## Crystals of space group Cmm2 that contain sulfur and their calculated band gaps

The table summarizes the band gaps computed for 11 crystals of space group Cmm2 that contain sulfur, using the PBEsol method as implemented in GPAW 26.7.0. Structural relaxation was performed separately, using r2SCAN, before the properties were computed. The mean atomic mass column is determined by the formula of each crystal, not by the calculations.

```
crystal        mean atomic mass (u)  band gap (eV)
Zn3CdTe2S2                       78            0.7
TaCu3Se2S2                       74            1.7
Mg3Zn2BeCd2S8                    43            2.2
TaAu3Te2S2                      136            0.6
CdPb3Te2S2                      132            0.0
Cu3AsSe2S2                       61            0.0
CdHg3Te2S2                      129            0.0
In8Te6SeS                       112            0.0
Mg3Be3Cd2S8                      36            2.7
Be3CdTe2S2                       57            1.3
Mg3CdTe2S2                       63            1.3
```

As a general tendency, crystals whose mean atomic mass is higher have a smaller band gap. One counterexample is found in Zn3CdTe2S2, whose mean atomic mass is higher than that of Cu3AsSe2S2 (78 u against 61 u) while its band gap is larger (0.7 eV against 0.0 eV). A similar exception is presented by TaAu3Te2S2 and In8Te6SeS. For TaAu3Te2S2, a higher mean atomic mass was calculated (136 u, compared with 112 u for In8Te6SeS), but the band gap obtained for TaAu3Te2S2 (0.6 eV) is larger than that of In8Te6SeS, which amounts to 0.0 eV.

It is known that PBEsol tends to give band gaps below the measured values. Whether all of these crystals can be synthesised is not established by calculations of this kind, and some are known only in theory.